# Crystals that contain sulfur: density, elastic constant C44 and transverse speed of sound

This table holds calculated values of the density, elastic constant C44 and transverse speed of sound for 8 crystals that contain sulfur. All calculations used PBEsol and were run in ABINIT.

```
crystal	density (g/cm³)	C44 (GPa)	transverse speed of sound (km/s)
Zn2HgTeS2 (P3m1)	6.0	20	1.9
CdS (zinc blende)	4.9	27	1.9
SnPb2SeS2 (P-3m1)	7.2	51	2.1
Zn2CdSe2S (I-4m2)	5.2	32	2.2
Zn3HgSeS3 (P3m1)	5.5	24	2.2
AlGaCdS4 (I-4)	3.6	34	2.5
ZnS (zinc blende)	4.2	49	2.9
KAsS2 (R-3m)	3.3	30	3.1
```

As a rule, the transverse speed of sound tends to be lower where the density is higher. An example that does not fit is Zn3HgSeS3, whose density (5.5 g/cm³) is higher than that of CdS (4.9 g/cm³), although its transverse speed of sound (2.2 km/s) is higher than that of CdS (1.9 km/s). The highest density belongs to SnPb2SeS2, at 7.2 g/cm³. The lowest belongs to KAsS2, at 3.3 g/cm³.